**Computed density and lattice parameter a of crystals of space group R-3m that contain selenium**

Here you will find calculated values of the density and lattice parameter a for 8 crystals of space group R-3m that contain selenium. The calculations were done with WC in GPAW 26.7.0.

| crystal | density (g/cm³) | a (Å) |
|---|---|---|
| Zn2SeS | 5.877 | 3.6314 |
| Mg2SeS | 3.516 | 3.7630 |
| Ni2SeS | 6.924 | 3.4075 |
| Cd2SeS | 6.655 | 3.8954 |
| MgSe2 | 4.103 | 4.1670 |
| TlBiSe2 | 8.273 | 4.2401 |
| GaHgSe2 | 8.317 | 3.8656 |
| NaGaSe2 | 4.839 | 3.7762 |

The largest lattice parameter a in the table belongs to TlBiSe2, at 4.2401 Å. The smallest belongs to Ni2SeS, at 3.4075 Å. Comparing the lattice parameter a with the density across the table, no clear pattern appears.